This table covers 10 crystals that contain scandium. Their longitudinal speed of sound and density were calculated in GPAW at the PBEsol level.

```
crystal     structure  longitudinal speed of sound (km/s)  density (g/cm³)
Sc3AlN4         Pm-3m                               10.24             4.28
YSc2InN4         P2/m                                7.82             5.92
Lu2Mg3Sc        P-3m1                                3.97             5.38
Y3ScNi4Bi4      P-43m                                4.33             9.04
ScInN2         P4/mmm                                7.40             6.56
ScAl3N4         Pm-3m                               11.08             4.11
ScInN2           R-3m                                7.26             6.60
ScAs        rock salt                                5.84             5.02
ScN          P6_3/mmc                                8.47             3.73
Sc2AsPO8        I-4m2                                8.04             4.05
```

Of all entries, Y3ScNi4Bi4 has the highest density, at 9.04 g/cm³, and ScN the lowest, at 3.73 g/cm³. Crystals with a higher longitudinal speed of sound tend to have a lower density. Compare ScInN2 (R-3m) and Lu2Mg3Sc: ScInN2 (R-3m) has the higher longitudinal speed of sound, 7.26 km/s against 3.97 km/s, yet its density of 6.60 g/cm³ is higher than the 5.38 g/cm³ found for Lu2Mg3Sc. Likewise, the density of Sc3AlN4 is higher than that of Sc2AsPO8 (4.28 g/cm³ against 4.05 g/cm³), even though Sc3AlN4 has the higher longitudinal speed of sound, 10.24 km/s compared with 8.04 km/s.